**A table of Poisson's ratio and bulk modulus for crystals of three elements**

We start with a table of 15 crystals of three elements. Its columns show the Poisson's ratio and bulk modulus, each calculated with Quantum ESPRESSO 7.5 at the WC level.

| crystal | Poisson's ratio | bulk modulus (GPa) |
|---|---|---|
| Hg3PbTe4 (P-43m) | 0.4520 | 36.91 |
| VFeSb (half-Heusler) | 0.3418 | 177.81 |
| KAlO2 (Fd-3m) | 0.3304 | 94.32 |
| LaRh3B (Pm-3m) | 0.3280 | 183.97 |
| RbAlO2 (Fd-3m) | 0.3125 | 94.94 |
| TiGeO3 (cubic perovskite) | 0.3050 | 197.78 |
| HfRh3B (Pm-3m) | 0.3026 | 245.28 |
| CsAlO2 (Fd-3m) | 0.2968 | 98.32 |
| NbFeSb (half-Heusler) | 0.2965 | 182.71 |
| TaFeSb (half-Heusler) | 0.2878 | 191.90 |
| ZrFe2Sn (Heusler) | 0.2645 | 189.83 |
| NaLiCl2 (P4/mmm) | 0.2462 | 29.06 |
| Y2PN (P4/mmm) | 0.2081 | 113.23 |
| Sc3PbC (Pm-3m) | 0.1884 | 104.59 |
| Sc3SnC (Pm-3m) | 0.1844 | 108.77 |

In this table, the Poisson's ratio and the bulk modulus show no clear relation to each other. The Poisson's ratio of KAlO2 is 0.3304, very close to the 0.3280 of LaRh3B. Their bulk modulus, on the other hand, is quite different, at 94.32 GPa and 183.97 GPa.